Computed formation energy and mean nearest-neighbour distance of crystals of space group Cmmm

This table gives the formation energy and mean nearest-neighbour distance of 16 crystals of space group Cmmm. The values are results of calculations with PBEsol in the unnamed plane-wave code. Unlike the other columns, the mean atomic mass requires no calculation. The formula determines it.

```
crystal       formation energy (eV/atom)  mean nearest-neighbour distance (Å)  mean atomic mass (u)
Ti3GeO8                            −2.75                               1.9194                    29
TiNb3O8                            −2.72                               1.9963                    38
NaNb2O5                            −2.56                               2.0727                    36
NbWO4                              −2.26                               1.9901                    57
Sr2Ca4GeSnO2                       −1.60                               2.5997                    56
Hf3MoN4                            −1.51                               2.2092                    86
Ta5B6                              −0.85                               2.0856                    88
Al3CoRu2                           −0.62                               2.5134                    57
Ta2Se5                             −0.36                               2.4882                   108
TaWSi2Ge2                          −0.30                               2.6654                    94
CdCo6Hg2Si3                        −0.24                               2.4320                    79
Al3Fe4Ni                           −0.21                               2.4151                    45
Mn3CoIr2Ge6                        −0.14                               2.4662                    87
TaNbMo4                            −0.14                               2.7289                   110
TiW7                               −0.03                               2.7235                   167
Al7Ag                              −0.01                               2.8044                    37
```

A trend is visible. Crystals with a larger mean nearest-neighbour distance mostly show a higher formation energy. Not every pair follows this. Sr2Ca4GeSnO2 has a mean nearest-neighbour distance of 2.5997 Å, and Al3Fe4Ni one of 2.4151 Å. The formation energy of Sr2Ca4GeSnO2 is lower, however, at −1.60 eV/atom compared with −0.21 eV/atom. The same holds for TaWSi2Ge2 and Mn3CoIr2Ge6. The mean nearest-neighbour distance of TaWSi2Ge2 is 2.6654 Å, and that of Mn3CoIr2Ge6 is 2.4662 Å. Thus TaWSi2Ge2 has the larger mean nearest-neighbour distance. Its formation energy of −0.30 eV/atom is nevertheless lower than the −0.14 eV/atom of Mn3CoIr2Ge6. Among these crystals, the formation energy of Al7Ag is highest, namely −0.01 eV/atom. That of Ti3GeO8 is lowest, namely −2.75 eV/atom. Take NaNb2O5, with a mean nearest-neighbour distance of 2.0727 Å, and Ta5B6, with 2.0856 Å. The two are close. The formation energy, at −2.56 eV/atom and −0.85 eV/atom, is not.